## Calculated electron affinity, band gap and ionisation energy of films with (110) faces that contain antimony

The table brings together 11 films with (110) faces that contain antimony and their electron affinity, band gap and ionisation energy, every figure the result of a calculation with PBE, run in GPAW.

| crystal | crystal structure | film | electron affinity (eV) | band gap (eV) | ionisation energy (eV) |
|---|---|---|---|---|---|
| FeSbO4(110) | I4_1md | 9.4 Å | 5.9 | 0.15 | 6.1 |
| BSb(110) | – | 8 Å, Sb at the surface | 4.5 | 0.24 | 4.8 |
| Ge6Sb2N4O3(110) | – | 9 Å, Sb at the surface | 4.4 | 0.42 | 4.8 |
| Al3SbAs2(110) | – | 12 Å, Sb at the surface | 4.2 | 0.41 | 4.6 |
| Al2SbP(110) | – | 8 Å, Sb at the surface | 4.2 | 0.18 | 4.4 |
| Sb4Te3Se3(110) | C2/m | 7.0 Å | 4.2 | 0.85 | 5.0 |
| AlSb(110) | zinc blende | 13.2 Å | 4.1 | 0.71 | 4.8 |
| Ga2BiSb(110) | I-42d | 8.9 Å | 4.0 | 0.32 | 4.3 |
| In2SbAs(110) | – | 9 Å, Sb at the surface | 3.9 | 0.57 | 4.5 |
| In2BiSb(110) | – | 9 Å, Bi at the surface | 3.4 | 0.59 | 4.0 |
| Li3Sb(110) | Fm-3m | 18.5 Å | 3.0 | 0.89 | 3.9 |

For band gap, Li3Sb(110) sits at the upper end of the table with 0.89 eV and FeSbO4(110) at the lower end with 0.15 eV. As a loose trend, the band gap is smaller in those crystals whose electron affinity is larger. One pair that breaks the pattern is Sb4Te3Se3(110) and Ga2BiSb(110). Although Sb4Te3Se3(110) has a larger electron affinity (4.2 eV, compared with 4.0 eV for Ga2BiSb(110)), its band gap is larger (0.85 eV, compared with 0.32 eV).